# Formation energy and band gap across crystals of space group P-4m2 that contain oxygen

For 12 crystals of space group P-4m2 that contain oxygen we have calculated the formation energy and band gap with LDA, and the runs were done in Quantum ESPRESSO. The results are tabulated below. The column of mean atomic mass comes from the chemical formula, not from the calculations.

\begin{tabular}{lrrr}
\hline
crystal & mean atomic mass (u) & formation energy (eV/atom) & band gap (eV) \\
\hline
ZrHfO4 & 55.62 & -3.90 & 4.207 \\
ZrTiO4 & 33.85 & -3.53 & 2.412 \\
YTaO4 & 55.64 & -3.47 & 2.283 \\
ScNbO4 & 33.64 & -3.38 & 1.809 \\
LaTaO4 & 63.98 & -3.30 & 1.898 \\
ZrNbO4 & 41.35 & -3.29 & 0.000 \\
LaNbO4 & 49.30 & -3.20 & 1.349 \\
TaAlO4 & 45.32 & -3.12 & 3.061 \\
NbAlO4 & 30.65 & -3.05 & 2.287 \\
ZrSiO4 & 30.55 & -2.99 & 2.135 \\
ZrGeO4 & 37.98 & -2.68 & 1.151 \\
TaInO4 & 59.96 & -2.61 & 2.689 \\
\hline
\end{tabular}

In this table there is no clear relation between band gap and mean atomic mass. Of the crystals listed, 4 contain niobium. Their mean band gap is 1.361 eV, whilst the others come to 2.479 eV. Although the band gap of YTaO4 (2.283 eV) is close to that of NbAlO4 (2.287 eV), the mean atomic mass is quite different, 55.64 u for YTaO4 and 30.65 u for NbAlO4.